# Crystals of two elements: formation energies

This table covers 6 crystals of two elements. Its columns give the formation energies. The numbers come from PBE+D4 calculations run in the unnamed plane-wave code. The mean atomic mass is not a calculated result. It follows directly from the chemical formula.

| crystal | structure | formation energy (eV/atom) | mean atomic mass (u) |
|---|---|---|---|
| CsH | rock salt | -0.29 | 66.96 |
| TiSi2 | Cmcm | -0.67 | 34.68 |
| CoGe | C2/m | -0.27 | 65.78 |
| GaAs | rock salt | -0.05 | 72.32 |
| ZrSi | Cmcm | -1.00 | 59.65 |
| BeCl2 | Ibam | -1.56 | 26.64 |

There is a tendency in the table. Crystals with a higher mean atomic mass generally show a higher formation energy. It holds for most crystals, but not necessarily for all. Take CsH and CoGe as a counterexample. Their mean atomic mass values are 66.96 u and 65.78 u. Their formation energy values are -0.29 eV/atom and -0.27 eV/atom. So CsH has the higher mean atomic mass, but its formation energy is lower. The formation energy is highest for GaAs. Its value is -0.05 eV/atom. The formation energy is lowest for BeCl2. Its value is -1.56 eV/atom.